## Band gap and formation energy, computed for crystals of space group R-3m that contain oxygen

Values of band gap and formation energy for 7 crystals of space group R-3m that contain oxygen are given below. They were computed with the unnamed code using r2SCAN.

```
crystal   band gap (eV)  formation energy (eV/atom)
AmRbO2F2            0.3                      −2.880
HfNb3O8             0.0                      −2.826
GdSiO               0.7                      −2.294
Zr3HfO8             3.9                      −3.698
NdSiO               0.0                      −2.279
HfTi3O8             1.7                      −3.201
LaSiO               0.6                      −2.294
```

- For the 3 entries that contain hafnium, the mean band gap is 1.9 eV. It is 0.4 eV for all other entries.
- Band gap and formation energy tend to move in opposite directions across the table.
- GdSiO departs from the tendency relative to AmRbO2F2: band gap 0.7 eV against 0.3 eV, formation energy −2.294 eV/atom against −2.880 eV/atom. Its formation energy is thus higher although its band gap is larger.